Crystals of space group P-3m1: mean nearest-neighbour distance, density, effective electron mass and minimum direct gap

The table covers 8 crystals of space group P-3m1. Its columns give the mean nearest-neighbour distance, density, effective electron mass and minimum direct gap, as calculated with r2SCAN+rVV10 in the unnamed plane-wave code.

```
crystal,mean nearest-neighbour distance (Å),density (g/cm³),electron mass (mₑ),minimum direct gap (eV)
ScAlCu2O4,1.878,4.9,0.63,2.413
Ba2SrTi3O9,2.138,5.8,0.62,2.374
Hf3SnS8,2.549,5.6,0.54,2.065
Y2Ge2O5,2.285,5.1,0.44,1.033
SnPb2I6,3.219,5.7,0.37,2.265
ZrHf2Pb3O9,2.217,9.5,0.29,2.872
In2Ge2O5,2.235,6.3,0.20,0.640
YIn2N3,2.358,7.6,0.15,1.422
```

- The density and the effective electron mass tend to move in opposite directions. A higher density usually goes with a smaller effective electron mass.
- Ba2SrTi3O9 and Y2Ge2O5 are an exception. Ba2SrTi3O9 has the higher density (5.8 g/cm³ against 5.1 g/cm³). Yet its effective electron mass is larger, at 0.62 mₑ against 0.44 mₑ.
- Among these crystals, the density is highest for ZrHf2Pb3O9 and lowest for ScAlCu2O4. The values are 9.5 g/cm³ and 4.9 g/cm³.
- With a density of 5.8 g/cm³, Ba2SrTi3O9 is close to SnPb2I6 at 5.7 g/cm³. Yet the effective electron mass of Ba2SrTi3O9 is 0.62 mₑ, against 0.37 mₑ for SnPb2I6.